### Density of states near the Fermi level and degree of spin polarisation near the Fermi level of crystals that contain selenium

For this exercise I calculated the density of states near the Fermi level and degree of spin polarisation near the Fermi level of 6 crystals that contain selenium with WC, running SIESTA 5.4.2, and collected the results in the table below. The formula alone fixes the mean atomic mass, so this column does not depend on the calculations.

```
crystal             DOS within 0.2 eV of the Fermi level (states/eV per atom)  degree of spin polarisation (%)  mean atomic mass (u)
Mn2Cd2Te3Se (P3m1)                                                      0.285                                6                 99.56
Mn3Se2 (P4mm)                                                           0.917                               20                 64.55
NbVSe5 (Cm)                                                             0.433                               39                 76.96
Li2CrSe2 (P-4m2)                                                        0.416                              100                 44.76
FeHSe2 (Pnnm)                                                           0.567                               30                 53.70
Mn2Zn2Te3Se (P3m1)                                                      0.324                                7                 87.80
```

- Crystals with a higher mean atomic mass mostly have a lower degree of spin polarisation near the Fermi level.
- Among the exceptions I count NbVSe5 and Mn3Se2. Here the crystal with the higher mean atomic mass, NbVSe5 (76.96 u against 64.55 u), has the higher degree of spin polarisation near the Fermi level (39 % against 20 %).
- I split the table into the 3 crystals that contain manganese and the remaining ones. Their mean degrees of spin polarisation near the Fermi level are 11 % and 56 %.